Crystals of space group R-3m that contain sulfur compared by minimum direct gap and lattice parameter a

For 13 crystals of space group R-3m that contain sulfur, the minimum direct gap and lattice parameter a were calculated with PBEsol using CP2K, and the results are collected below. Unlike the other columns, the mean atomic mass is not computed but simply read off from the formula.

```
crystal  minimum direct gap (eV)  mean atomic mass (u)  a (Å)
CaPbS2                       1.6                    78  4.097
LiYS2                        2.8                    40  3.871
LaCuS2                       2.3                    67  4.404
CaGeS2                       1.5                    44  3.912
KYS2                         2.9                    48  4.003
BaCaS2                       2.3                    60  4.239
RbLaS2                       2.6                    72  4.281
Mn2SeS                       0.9                    55  3.688
RbYS2                        2.8                    60  4.033
CaSnS2                       1.1                    56  4.056
NaBiS2                       1.6                    74  4.052
NaYS2                        3.0                    44  3.946
TlBiS2                       0.2                   119  4.111
```

Looking at the lattice parameter a, Mn2SeS is at the low end of the table with 3.688 Å and LaCuS2 at the high end with 4.404 Å. A larger lattice parameter a tends to come with a higher mean atomic mass in this table.

BaCaS2 does not fit this tendency. Its lattice parameter a is larger than that of NaBiS2 (4.239 Å against 4.052 Å), yet its mean atomic mass is lower (60 u against 74 u). Likewise, LaCuS2 does not follow the pattern relative to CaPbS2. Its lattice parameter a is larger (4.404 Å, compared with 4.097 Å for CaPbS2), and yet its mean atomic mass of 67 u is lower than the value of 78 u for CaPbS2.